Surface energy and work function of films with (100) faces

We consider 16 films with (100) faces. Their surface energy and work function were calculated with Quantum ESPRESSO at the PBE level and are listed below.

| crystal | crystal structure | film | surface energy (J/m²) | work function (eV) |
|---|---|---|---|---|
| MnPBr(100) | Pca2_1 | 8.8 Å | -0.321 | 5.822 |
| Ir2B3(100) | C2/m | 10.5 Å | 1.329 | 5.312 |
| Ni3Pt2(100) | C2/m | 3.7 Å | 2.060 | 5.266 |
| GaBP2(100) | P-4m2 | 5.3 Å | 0.987 | 5.228 |
| CoAsP(100) | P2_1 | 15.6 Å | 0.988 | 4.970 |
| CoNi2Si6(100) | I4/mmm | 7.6 Å | 1.357 | 4.881 |
| NbSiAs(100) | P4/nmm | 7.0 Å | 1.847 | 4.444 |
| LaPd2Sb2(100) | P4/nmm | 4.7 Å | 0.627 | 4.275 |
| Ga2In3(100) | I4/mmm | 5.1 Å | 0.463 | 4.120 |
| TaW(100) | Cmmm | 9.7 Å | 3.469 | 4.006 |
| MgHg2(100) | I4/mmm | 5.9 Å | 0.460 | 3.889 |
| Li2Ag5(100) | C2/m | 9.6 Å | 0.749 | 3.800 |
| TiTaN(100) | Cmmm | 7.0 Å | 2.276 | 3.535 |
| Mg4ZnPd(100) | C2/m | 20.1 Å | 0.734 | 3.198 |
| HfTi5N6(100) | C2/m | 19.4 Å | 1.552 | 2.910 |
| La2Sb(100) | I4/mmm | 9.3 Å | 0.775 | 2.817 |

The surface energy is highest for TaW(100), at 3.469 J/m², and lowest for MnPBr(100), at -0.321 J/m². The surface energy does not follow the work function in any evident way here. Separating the 3 crystals that contain phosphorus from the others gives mean surface energies of 0.551 J/m² and 1.361 J/m², respectively.